# Density and transverse speed of sound in a set of crystals of 5 elements

Using UPET with PET-OMat-S, we calculated the density and transverse speed of sound for 8 crystals of 5 elements. The table shows what came out. Note for the mean atomic mass: it comes from the formula alone, not from the calculations.

```
crystal	structure	density (g/cm³)	transverse speed of sound (km/s)	mean atomic mass (u)
Al5Ga2InAs2P6	P1	3.4	3.50	45
Zn2CdHg3Te3S3	Cm	6.3	1.66	110
Al3GaB2As4P2	Cm	3.9	3.61	44
HfTiNbMoO8	P2	5.6	2.69	45
Ni2PdPtSi2Ge2	Pm	8.9	2.50	78
AlGa4InAs3P3	P1	4.4	2.96	62
Zn6Cd2TeSeS6	Pm	4.5	2.33	64
Cd2CuAg3Sn2Se8	C2	5.5	1.66	93
```

- Crystals with a higher transverse speed of sound mostly have a lower mean atomic mass.
- Ni2PdPtSi2Ge2 and Zn6Cd2TeSeS6 go against this. Although Ni2PdPtSi2Ge2 has the higher transverse speed of sound of the two, 2.50 km/s against 2.33 km/s, its mean atomic mass is higher, 78 u against 64 u.
- Averaged over the 3 crystals that contain phosphorus, the transverse speed of sound is 3.36 km/s. For the rest it is 2.17 km/s.